For 7 crystals that contain selenium, the table gives the elastic constant C13, minimum direct gap and bulk modulus as calculated with r2SCAN+rVV10 in the unnamed code.

```
crystal	structure	C13 (GPa)	minimum direct gap (eV)	bulk modulus (GPa)
In4TeSe2S	P3m1	12.7	0.7	27.32
InSe	P6_3/mmc	11.9	0.8	27.88
Ga3InTeSe3	P3m1	9.9	0.8	29.19
Ga2TeSe	P6_3mc	9.3	0.9	28.78
In2SeS	P-3m1	13.3	1.0	29.90
ZrSe2	CdI2 type	9.0	1.3	34.39
Ga2SeS	P-3m1	9.9	1.8	34.07
```

Of all the crystals listed, ZrSe2 has the highest bulk modulus (34.39 GPa) and In4TeSe2S the lowest (27.32 GPa). In most cases, a crystal with a higher bulk modulus also has a larger minimum direct gap.

Compare Ga3InTeSe3 with Ga2TeSe. The bulk modulus of Ga3InTeSe3 is higher (29.19 GPa against 28.78 GPa), while its minimum direct gap is smaller (0.8 eV against 0.9 eV). Splitting the table, the 4 crystals that contain indium give a mean bulk modulus of 28.57 GPa and the remaining ones 32.41 GPa.